# Calculation of lattice parameter a, maximum atomic spin moment and formation energy for crystals of space group Im-3

Calculated values of the lattice parameter a, maximum atomic spin moment and formation energy are reported here for 9 crystals of space group Im-3. All calculations were carried out in VASP at the PBE+U level.

```
crystal,a (Å),max. spin moment of an atom (μB),formation energy (eV/atom)
LaMg3Mn4O12,7.456,3.4,-2.478
SrMn3Cr4O12,7.503,4.0,-2.304
Mn3Cr4PbO12,7.517,4.0,-2.096
NaCr7O12,7.439,3.0,-2.096
NaMn3Ru4O12,7.558,4.2,-1.673
BaMn4Cu3O12,7.515,3.8,-1.666
Mn4Fe3AgO12,7.456,4.2,-1.567
Mn4CdNi3O12,7.327,3.1,-1.519
GdCo4P12,7.802,7.0,-0.552
```

The maximum atomic spin moment ranges from 3.0 μB for NaCr7O12 to 7.0 μB for GdCo4P12. A tendency is seen for the maximum atomic spin moment to rise with the lattice parameter a: a larger lattice parameter a mostly goes with a larger maximum atomic spin moment. This tendency is not followed by BaMn4Cu3O12 and Mn4Fe3AgO12. Although BaMn4Cu3O12 has the larger lattice parameter a (7.515 Å, compared with 7.456 Å for Mn4Fe3AgO12), its maximum atomic spin moment of 3.8 μB is smaller than the 4.2 μB of Mn4Fe3AgO12.